Density, formation energy and lattice parameter a of crystals of space group P3m1 that contain phosphorus

We calculate the density, formation energy and lattice parameter a of 12 crystals of space group P3m1 that contain phosphorus with LDA, using Quantum ESPRESSO, and collect the results below. We take the mean atomic mass from the formula. It is not a calculation result.

```
crystal     density (g/cm³)  formation energy (eV/atom)  mean atomic mass (u)   a (Å)
In3P2N                  5.5                     -0.0486                  70.1  3.8910
In2SbP                  5.5                     -0.0833                  95.6  4.3194
In3As2P                 5.5                     -0.1998                  87.5  4.2136
Ga2AsP                  4.9                     -0.3516                  61.3  3.8740
Al3Sb3As5P              4.5                     -0.0408                  71.0  3.9313
Al5InPN5                4.0                     -1.2690                  29.2  3.0616
Al2GaSbP2               3.8                     -0.3099                  51.2  3.9804
GaB2P3                  3.7                     -0.2081                  30.7  3.3682
Al6As5P                 3.6                     -0.4856                  47.3  3.9617
Al5BPN5                 3.2                     -1.4577                  20.6  3.1050
AlBPN                   3.1                     -0.9283                  20.7  3.1325
Al2PN                   2.8                     -0.8338                  24.7  3.4431
```

A higher mean atomic mass usually goes with a larger lattice parameter a in this set. Compare In3P2N and Al2GaSbP2. The mean atomic mass of In3P2N is higher, 70.1 u against 51.2 u, yet its lattice parameter a of 3.8910 Å is smaller than the 3.9804 Å of Al2GaSbP2. In2SbP tops the table in lattice parameter a with 4.3194 Å. Al5InPN5 sits at the bottom with 3.0616 Å.